### Mean nearest-neighbour distance, density and formation energy across crystals of space group P6_3mc

Listed are 13 crystals of space group P6_3mc with their mean nearest-neighbour distance, density and formation energy, as calculated with MACE-MPA-0 in MACE. Mean atomic masses follow from the chemical formulas and are not results of the calculations.

| crystal | mean atomic mass (u) | mean nearest-neighbour distance (Å) | density (g/cm³) | formation energy (eV/atom) |
|---|---|---|---|---|
| LaAuSn | 152 | 2.9624 | 9.53 | -0.88 |
| GaInBiI | 130 | 2.9023 | 5.61 | -0.12 |
| HgCdTe2 | 142 | 2.8791 | 6.39 | -0.34 |
| DyAuSn | 159 | 2.8772 | 11.08 | -0.83 |
| KMgAs | 46 | 2.8525 | 2.29 | -0.49 |
| LuAuSn | 164 | 2.8410 | 11.81 | -0.77 |
| LuPdGe | 118 | 2.6904 | 10.23 | -0.96 |
| LiGaGe | 50 | 2.6366 | 4.69 | -0.25 |
| MgZn2O3 | 34 | 1.9969 | 4.56 | -1.97 |
| Mg2ZnO3 | 27 | 1.9917 | 3.67 | -2.37 |
| ScAlCO | 25 | 1.9519 | 3.55 | -1.81 |
| AlGa2N3 | 35 | 1.9335 | 5.08 | -0.84 |
| SiGe6O8 | 39 | 1.8368 | 4.07 | -1.63 |

A higher mean atomic mass generally goes with a larger mean nearest-neighbour distance in this set. LuAuSn departs from this. Its mean atomic mass is higher than that of GaInBiI (164 u against 130 u), yet its mean nearest-neighbour distance is smaller (2.8410 Å against 2.9023 Å). The mean nearest-neighbour distance ranges from 1.8368 Å for SiGe6O8 to 2.9624 Å for LaAuSn.